### Crystals of space group Cmcm that contain tin: bulk modulus, Poisson's ratio and Young's modulus

All values in this table were calculated with PBEsol, using VASP 6.6.1. It covers the bulk modulus, Poisson's ratio and Young's modulus of 8 crystals of space group Cmcm that contain tin.

```
crystal   bulk modulus (GPa)  Poisson's ratio  Young's modulus (GPa)
Si3Sn                  75.67             0.24                  116.7
Li4SnO4                78.00             0.27                  107.0
SnSbClO2               60.99             0.30                   74.8
Na2SnO3                60.35             0.31                   70.3
CaSn                   41.76             0.26                   60.7
SrSn                   36.21             0.24                   56.3
Sn                     36.17             0.29                   45.8
BaSn                   31.53             0.28                   42.0
```

For CaSn 0.26, SrSn 0.24, BaSn 0.28, with one element moving down its group, the Poisson's ratio followed no consistent trend. Across these crystals, the Young's modulus gave no useful indication of the Poisson's ratio. Of the entries, 3 contain oxygen. Their mean Poisson's ratio was 0.29, against 0.26 for the others.